### Calculated Fermi velocity, volume per atom and density for crystals that contain silicon

The table lists the Fermi velocity, volume per atom and density of 9 crystals that contain silicon. All values were calculated with PW91 in VASP 6.6.1.

| crystal | structure | mean Fermi velocity (×10⁵ m/s) | volume per atom (Å³) | density (g/cm³) |
|---|---|---|---|---|
| SiGe | NiAs type | 11.13 | 18.6 | 4.50 |
| SiGe2 | I4/mmm | 10.94 | 19.0 | 5.05 |
| Si2Sn | antifluorite | 10.47 | 23.7 | 4.08 |
| SiSnPbC | P3m1 | 7.82 | 22.8 | 6.66 |
| InNiSi | I4mm | 7.79 | 16.6 | 6.72 |
| TaNbSi | P3m1 | 5.26 | 17.8 | 9.39 |
| SiC | rock salt | 5.11 | 8.4 | 3.98 |
| TiSi2 | fluorite | 3.56 | 17.6 | 3.28 |
| VFe2Si | Heusler | 1.54 | 11.1 | 7.11 |

- As a rule, the Fermi velocity is higher where the volume per atom is larger. The rule is not strict.
- An exception: Si2Sn has a larger volume per atom than SiGe (23.7 Å³ against 18.6 Å³). Its Fermi velocity is lower all the same (10.47 ×10⁵ m/s against 11.13 ×10⁵ m/s).
- The Fermi velocity is highest for SiGe, 11.13 ×10⁵ m/s, and lowest for VFe2Si, 1.54 ×10⁵ m/s.

With PW91, volumes usually come out slightly above measured values. Densities come out slightly below.